The maximum atomic spin moment, volume per atom and density of 11 crystals of space group R3m were calculated with PBEsol in VASP 6.6.1 and are tabulated below. The mean atomic mass is not a calculated result but follows from the chemical formula.

\begin{tabular}{lrrrr}
\hline
crystal & max. spin moment of an atom (μB) & mean atomic mass (u) & volume per atom (Å³) & density (g/cm³) \\
\hline
FeNiPdPt & 2.832 & 104.0 & 13.09 & 13.2 \\
Al2CoCu & 0.933 & 44.1 & 12.99 & 5.6 \\
Co2CuO4 & 2.281 & 35.1 & 9.27 & 6.3 \\
ZnFeTe2 & 2.923 & 94.1 & 26.77 & 5.8 \\
CrCuSe2 & 2.927 & 68.4 & 18.39 & 6.2 \\
LaFeAs2O6 & 3.945 & 44.1 & 16.65 & 4.4 \\
FeCuTeSe & 2.544 & 81.5 & 17.53 & 7.7 \\
Al2CoCu2 & 0.911 & 48.0 & 12.47 & 6.4 \\
MgCdCo2O4 & 2.463 & 39.8 & 12.30 & 5.4 \\
EuPbTeSe & 6.614 & 141.4 & 30.69 & 7.7 \\
CrAgO2 & 2.730 & 48.0 & 11.40 & 7.0 \\
\hline
\end{tabular}

Co2CuO4 has the smallest volume per atom (9.27 Å³), and EuPbTeSe the largest (30.69 Å³). In most cases the mean atomic mass is higher where the volume per atom is larger. The tendency does not hold for CrCuSe2 and FeNiPdPt: the volume per atom of CrCuSe2 is larger (18.39 Å³ against 13.09 Å³), while its mean atomic mass is lower (68.4 u against 104.0 u). Al2CoCu and CrAgO2 also depart from the tendency: Al2CoCu has the larger volume per atom (12.99 Å³ against 11.40 Å³), yet its mean atomic mass is lower (44.1 u against 48.0 u). The volume per atom of FeNiPdPt (13.09 Å³) is close to that of Al2CoCu (12.99 Å³), while the mean atomic mass is 104.0 u and 44.1 u respectively. Averaged over the 3 crystals that contain tellurium, the volume per atom is 25.00 Å³, compared with 13.32 Å³ for the rest.

Such calculations leave open whether every one of these crystals can be made, and some are known only on paper.